Calculated with G0W0@PBE in VASP, the minimum direct gaps of 8 crystals of three elements are collected in the table below. All calculations use structures previously relaxed with PBE. The mean atomic mass is not a calculated result but follows from the formula.

| crystal | structure | mean atomic mass (u) | minimum direct gap (eV) |
|---|---|---|---|
| GeSn3O8 | Cmmm | 46.40 | 1.75 |
| HfTiO4 | F-43m | 48.39 | 6.26 |
| HfGeO4 | I-4m2 | 52.52 | 4.78 |
| TaTl3Se4 | I-43m | 138.75 | 2.95 |
| ZrPbS3 | P4mm | 78.92 | 2.34 |
| HfSnO4 | F-43m | 60.20 | 6.16 |
| NaLi3H4 | Pmmm | 5.98 | 5.50 |
| Li2ZrN2 | P-3m1 | 26.62 | 3.27 |

The minimum direct gap and the mean atomic mass vary here without an evident connection. Of the crystals listed, 3 contain hafnium. Their mean minimum direct gap is 5.73 eV, while that of the others is 3.16 eV.